# Crystals of two elements and their density and volume per atom

The table below lists density and volume per atom for 12 crystals of two elements. All values are calculated, using LDA+SOC in the unnamed plane-wave code.

\begin{tabular}{lrrr}
\hline
crystal & structure & density (g/cm³) & volume per atom (Å³) \\
\hline
ScN & rock salt & 4.513 & 10.848 \\
WSi2 & I4/mmm & 10.115 & 13.134 \\
TaC & zinc blende & 11.897 & 13.466 \\
NbC & zinc blende & 6.408 & 13.595 \\
SnC & zinc blende & 6.970 & 15.572 \\
TaPd & R-3m & 15.293 & 15.601 \\
TaPd & CsCl type & 15.014 & 15.891 \\
ScS & rock salt & 3.859 & 16.568 \\
WS2 & P6\_3/mmc & 8.005 & 17.146 \\
ScSe & rock salt & 5.405 & 19.036 \\
PtPb2 & fluorite & 13.900 & 24.270 \\
InP & zinc blende & 4.901 & 24.699 \\
\hline
\end{tabular}

For volume per atom, InP is at the top with 24.699 Å³. ScN is at the bottom with 10.848 Å³. Sorting by volume per atom doesn't put the densities in any clear order. For reference: density equals mean atomic mass over volume per atom. Take mass in u and volume in Å³, then multiply by 1.6605 for g/cm³.